The 8 point defects in crystals that contain oxygen below are listed with their outward shift of the neighbours and gap between filled and empty levels, computed by PBEsol in the unnamed plane-wave code.

```
crystal      crystal structure                                             defect  mean outward shift of neighbours (Å)  gap between filled and empty levels (eV)
Zn2CdO3                 Cmc2_1          O vacancy (site 2 of 3), cell of 23 atoms                                −0.141                                     0.871
SiO2                      Ima2                       Si vacancy, cell of 47 atoms                                −0.100                                     0.466
Y3Sc2Al3O12              Ia-3d                 Sc-on-Y antisite, cell of 80 atoms                                −0.065                                     4.149
Li5TaO5                   C2/m  Ta-on-Li antisite (site 2 of 3), cell of 33 atoms                                 0.006                                     0.489
Mg2ZnO3                  P-3m1                       Zn vacancy, cell of 23 atoms                                 0.084                                     0.000
Ti2FeCuO6                   R3                       Cu vacancy, cell of 39 atoms                                 0.102                                     0.000
Ba2CaWO6                  I4/m                       Ba vacancy, cell of 39 atoms                                 0.140                                     0.000
ScFeO3                     R32                       Sc vacancy, cell of 39 atoms                                 0.182                                     0.450
```

The table shows a broad inverse relation between outward shift of the neighbours and gap between filled and empty levels: a larger outward shift of the neighbours usually accompanies a smaller gap between filled and empty levels. Counter to this, the Sc vacancy in ScFeO3 combines a larger outward shift of the neighbours than the Zn vacancy in Mg2ZnO3 (0.182 Å against 0.084 Å) with a larger gap between filled and empty levels (0.450 eV against 0.000 eV).